We calculated the shear modulus, transverse speed of sound, density and minimum optical phonon frequency of 9 crystals of space group Pm with SevenNet-l3i5, using SevenNet. The table collects the results.

```
crystal      shear modulus (GPa)  transverse speed of sound (km/s)  density (g/cm³)  min. optical phonon at Γ (cm⁻¹)
BaCaHf2O6                  37.55                             2.279            7.228                             55.0
CoPd2PtSi4                 41.44                             2.219            8.414                             53.2
Mg3CdHg2Te6                11.24                             1.467            5.220                             16.2
CoPdPt2Si4                 37.10                             1.962            9.635                             32.0
Cu9Ag3Sn4                  17.07                             1.374            9.045                             38.8
ZrHfGe2O8                  28.82                             2.132            6.343                             68.5
NiPd3Ru2Si3                49.43                             2.352            8.938                             71.2
InCu2Ag                    19.03                             1.446            9.103                             61.1
Mn3FeAs4                   49.20                             2.536            7.652                            107.1
```

- Crystals with a higher transverse speed of sound mostly have a higher shear modulus too.
- BaCaHf2O6 and CoPd2PtSi4 go against this. BaCaHf2O6 has the higher transverse speed of sound, 2.279 km/s to 2.219 km/s, while its shear modulus of 37.55 GPa is lower than the 41.44 GPa of CoPd2PtSi4.
- The transverse speed of sound ranges from 1.374 km/s for Cu9Ag3Sn4 up to 2.536 km/s for Mn3FeAs4.